Crystals that contain titanium: mean nearest-neighbour distance and density

Using tblite at the GFN1-xTB level, we obtained the mean nearest-neighbour distance and density of 14 crystals that contain titanium, as listed below. Only the mean atomic mass is derived from the formula, not from the calculations.

| crystal | structure | mean nearest-neighbour distance (Å) | mean atomic mass (u) | density (g/cm³) |
|---|---|---|---|---|
| TiNbPd14 | Cmmm | 2.755 | 102 | 10.91 |
| ZrHfTi2Se8 | Pmm2 | 2.519 | 83 | 5.73 |
| Ti5VC6 | C2/m | 2.107 | 30 | 5.31 |
| Ti3CN2 | Immm | 2.107 | 31 | 5.40 |
| HfTi4C2N3 | Imm2 | 2.094 | 44 | 7.42 |
| Ti3CN2 | Cmmm | 2.091 | 31 | 5.39 |
| Ti3CN2 | Cmcm | 2.089 | 31 | 5.39 |
| ZrTi4N5 | Immm | 2.079 | 35 | 6.27 |
| Ti5CN4 | R-3m | 2.075 | 31 | 5.48 |
| Ti3MoN4 | Pmmm | 2.048 | 37 | 6.71 |
| TiVCN | R3m | 2.028 | 31 | 5.93 |
| TiV2MoN4 | P3m1 | 2.022 | 38 | 7.06 |
| TiSi6C7 | R3m | 1.927 | 21 | 3.16 |
| TiSi4C5 | I-4m2 | 1.924 | 22 | 3.24 |

Across the table, density and mean atomic mass broadly rise together. For Ti3MoN4 and ZrHfTi2Se8, the trend does not hold: the density is 6.71 g/cm³ for Ti3MoN4 and 5.73 g/cm³ for ZrHfTi2Se8, whereas the mean atomic mass is 37 u and 83 u, respectively, so the mean atomic mass of Ti3MoN4 is lower. The lower density of ZrHfTi2Se8 compared with Ti3MoN4, despite its heavier atoms, follows from its volume per atom of 24.1 Å³ against 9.1 Å³. As density equals mean atomic mass divided by volume per atom, the larger volume accounts for the difference. The density ranges from 3.16 g/cm³ for TiSi6C7 to 10.91 g/cm³ for TiNbPd14. A mean density of 5.19 g/cm³ is found for the 9 crystals that contain carbon, and one of 7.34 g/cm³ for all others.